The table lists the maximum gap near the Fermi level and substitution energy of 8 point defects in crystals that contain potassium, all calculated with PBEsol in CP2K.

| crystal | crystal structure | defect | max. gap near the Fermi level (eV) | substitution energy (eV) |
|---|---|---|---|---|
| KNbO3 | R3m | Ta-doped, cell of 45 atoms | 2.081 | -1.2 |
| KSb | P2_1/c | Rb-doped, cell of 32 atoms | 0.600 | 0.1 |
| K3Au3Sb2 | R-3m | Na-doped, cell of 32 atoms | 0.774 | 0.3 |
| CsKH2F4 | I422 | Ca-doped, cell of 32 atoms | 6.044 | 0.8 |
| K3NaS2O8 | P-3m1 | Sr-doped, cell of 42 atoms | 5.092 | 1.3 |
| KLiTe | P4/nmm | Cd-doped, +1.5% biaxial strain in the (001) plane, cell of 24 atoms | 1.546 | 2.2 |
| KLuS2 | C2/m | Bi-doped, −1.5% biaxial strain in the (10-10) plane, cell of 36 atoms | 0.826 | 4.9 |
| KTaO3 | cubic perovskite | As-doped, cell of 40 atoms | 0.491 | 8.9 |

The maximum gap near the Fermi level does not follow the substitution energy in any clear way across these crystals. The maximum gap near the Fermi level is largest for Ca-doped CsKH2F4 and smallest for As-doped KTaO3: 6.044 eV against 0.491 eV.